**Crystals that contain lithium: calculated mean nearest-neighbour distance, band gap, formation energy and effective electron mass**

The following table contains calculated values of the mean nearest-neighbour distance, band gap, formation energy and effective electron mass for 10 crystals that contain lithium. The calculations were performed in VASP with r2SCAN+D3(BJ).

```
crystal    structure  mean nearest-neighbour distance (Å)  band gap (eV)  formation energy (eV/atom)  electron mass (mₑ)
LiHO          P4/nmm                                 1.29            5.1                      −1.707                 0.7
LiCl       rock salt                                 2.52            7.6                      −2.150                 0.5
LiSbSe2         R-3m                                 2.80            0.8                      −0.734                 0.2
LiAgCl2         R-3m                                 2.60            3.1                      −1.370                 0.4
Li2MgZnF6     P4/mmm                                 2.09            4.1                      −2.984                 0.6
Li2MgCdF6     P4/mmm                                 2.13            2.9                      −2.812                 0.6
Li2C2SN2O         Pm                                 1.44            4.5                      −0.806                 1.6
LiH3CO3       Pna2_1                                 1.20            5.8                      −1.322                 2.9
Li2TeO3         Cmm2                                 1.90            2.8                      −1.744                 0.8
Li2MgHgF6     P4/mmm                                 2.14            0.6                      −2.503                 0.5
```

The mean nearest-neighbour distance ranges from 1.20 Å for LiH3CO3 to 2.80 Å for LiSbSe2. A tendency is apparent: where the effective electron mass is larger, the mean nearest-neighbour distance is usually smaller.

This does not hold for Li2C2SN2O and LiHO. The effective electron mass is 1.6 mₑ for Li2C2SN2O and 0.7 mₑ for LiHO, whereas the mean nearest-neighbour distance is 1.44 Å for Li2C2SN2O and 1.29 Å for LiHO, so that the mean nearest-neighbour distance of Li2C2SN2O is larger. Where only one element changes, moving down a group of the periodic table, the mean nearest-neighbour distance rises at each step: Li2MgZnF6 2.09 Å, Li2MgCdF6 2.13 Å, Li2MgHgF6 2.14 Å.